**Table of Poisson's ratio and Debye temperature for crystals of three elements**

Below are calculated values of Poisson's ratio and Debye temperature for 17 crystals of three elements. All calculations used r2SCAN in the unnamed plane-wave code.

| crystal | Poisson's ratio | elastic Debye temperature (K) |
|---|---|---|
| Sc5InN6 (P-3m1) | 0.2138 | 786 |
| Al5AsN4 (I-4) | 0.2549 | 747 |
| HfTiN2 (P4/mmm) | 0.2338 | 644 |
| Al2CoRu (Heusler) | 0.2445 | 603 |
| HfSnO4 (Cmmm) | 0.2941 | 514 |
| TiAlNi2 (Heusler) | 0.3208 | 488 |
| PdW2B2 (Immm) | 0.3123 | 449 |
| TiAl2Rh (P3m1) | 0.2923 | 445 |
| AlCuRh2 (Pmm2) | 0.3195 | 429 |
| TaNbC2 (P-4m2) | 0.3345 | 428 |
| InCuO2 (R-3m) | 0.3709 | 350 |
| AgIrW2 (Pmm2) | 0.3119 | 349 |
| Mg2Cd3S5 (I-4m2) | 0.3602 | 258 |
| ZnCdO2 (Cmmm) | 0.4176 | 254 |
| MnPtSb (half-Heusler) | 0.3636 | 229 |
| AlGaBi2 (P3m1) | 0.2607 | 201 |
| MgCdTe2 (P-3m1) | 0.3887 | 161 |

The Poisson's ratio ranges from 0.2138 for Sc5InN6 to 0.4176 for ZnCdO2. Sorting by Debye temperature shows a tendency: a higher Debye temperature is usually paired with a lower Poisson's ratio. TiAlNi2 departs from the tendency relative to AlGaBi2: a higher Debye temperature (488 K against 201 K) with a higher Poisson's ratio (0.3208 against 0.2607). The 3 crystals that contain cadmium have a mean Poisson's ratio of 0.3888. The others average 0.2948.